We calculated the electron affinity, ionisation energy and band gap of 11 films that contain hafnium with PBEsol, using Quantum ESPRESSO 7.5. The results are listed below.

```
crystal         crystal structure                    film  electron affinity (eV)  ionisation energy (eV)  band gap (eV)
ZrHfO4(100)                 I-4m2                   4.0 Å                   2.833                     7.4          4.561
HfTiO4(110)                Pmc2_1                   7.1 Å                   4.009                     7.6          3.566
HfGeO4(001)                I4_1/a                   5.2 Å                   3.978                     7.4          3.451
Zr3Hf2O10(001)                  –  8 Å, Hf at the surface                   2.113                     5.3          3.209
HfMoO5(100)                Pmn2_1                   3.8 Å                   4.318                     6.8          2.475
ZrHfSO3(010)                    –  10 Å, S at the surface                   4.647                     7.0          2.347
HfSiO4(010)                  Cmmm                  16.3 Å                   5.605                     7.1          1.454
Hf2SN2(11-20)            P6_3/mmc                   3.6 Å                   4.418                     5.5          1.083
HfSiC2(11-20)                 R3m                   9.8 Å                   2.987                     3.8          0.794
Sr2ZrHfN4(010)               C2/m                   8.3 Å                   2.214                     2.6          0.392
HfWO4(100)                   P2_1                   9.8 Å                   4.214                     4.5          0.331
```

ZrHfO4(100) has the largest band gap in the table, 4.561 eV, and HfWO4(100) has the smallest band gap, 0.331 eV. The ionisation energy and the band gap tend to rise together: a higher ionisation energy usually comes with a larger band gap. The tendency does not hold for HfSiO4(010) and Zr3Hf2O10(001). Although HfSiO4(010) has a higher ionisation energy (7.1 eV against 5.3 eV), its band gap of 1.454 eV is smaller than the 3.209 eV of Zr3Hf2O10(001).